Data brief: maximum gap near the Fermi level and maximum atomic spin moment of point defects in crystals that contain fluorine

Calculated values of maximum gap near the Fermi level and maximum atomic spin moment are given for 10 point defects in crystals that contain fluorine. The calculations used r2SCAN in GPAW 26.7.0.

```json
[
  {"crystal": "Cs2NaYF6", "crystal structure": "Fm-3m", "defect": "16.7% S", "max. gap near the Fermi level (eV)": 4.296, "max. spin moment of an atom (μB)": 0.5},
  {"crystal": "CaMgF4", "crystal structure": "P4/mmm", "defect": "Na-doped, cell of 24 atoms", "max. gap near the Fermi level (eV)": 7.071, "max. spin moment of an atom (μB)": 0.1},
  {"crystal": "SrClF", "crystal structure": "P4/nmm", "defect": "25% O", "max. gap near the Fermi level (eV)": 4.565, "max. spin moment of an atom (μB)": 0.5},
  {"crystal": "BaClF", "crystal structure": "P4/nmm", "defect": "F vacancy, cell of 23 atoms", "max. gap near the Fermi level (eV)": 4.485, "max. spin moment of an atom (μB)": 0.0},
  {"crystal": "ZnF2", "crystal structure": "rutile", "defect": "Au-doped, cell of 24 atoms", "max. gap near the Fermi level (eV)": 1.095, "max. spin moment of an atom (μB)": 0.7},
  {"crystal": "GaF3", "crystal structure": "R-3c", "defect": "Co-doped, cell of 32 atoms", "max. gap near the Fermi level (eV)": 1.619, "max. spin moment of an atom (μB)": 3.2},
  {"crystal": "MnNiF6", "crystal structure": "R-3", "defect": "Ni vacancy, cell of 31 atoms", "max. gap near the Fermi level (eV)": 2.083, "max. spin moment of an atom (μB)": 2.8},
  {"crystal": "CsMgF3", "crystal structure": "cubic perovskite", "defect": "12.5% In", "max. gap near the Fermi level (eV)": 3.873, "max. spin moment of an atom (μB)": 0.4},
  {"crystal": "NaBiF4", "crystal structure": "R-3m", "defect": "Cd-doped, cell of 24 atoms", "max. gap near the Fermi level (eV)": 5.097, "max. spin moment of an atom (μB)": 0.1},
  {"crystal": "Rb2NaFeF6", "crystal structure": "Fm-3m", "defect": "Ba-doped, cell of 40 atoms", "max. gap near the Fermi level (eV)": 2.687, "max. spin moment of an atom (μB)": 4.1}
]
```

- Where the maximum atomic spin moment is larger, the maximum gap near the Fermi level is mostly smaller.
- Ba-doped Rb2NaFeF6 and Au-doped ZnF2 run against this: Ba-doped Rb2NaFeF6 has the larger maximum atomic spin moment (4.1 μB against 0.7 μB), yet its maximum gap near the Fermi level is larger, 2.687 eV against 1.095 eV.
- Na-doped CaMgF4 has the largest maximum gap near the Fermi level (7.071 eV), while Au-doped ZnF2 has the smallest maximum gap near the Fermi level (1.095 eV).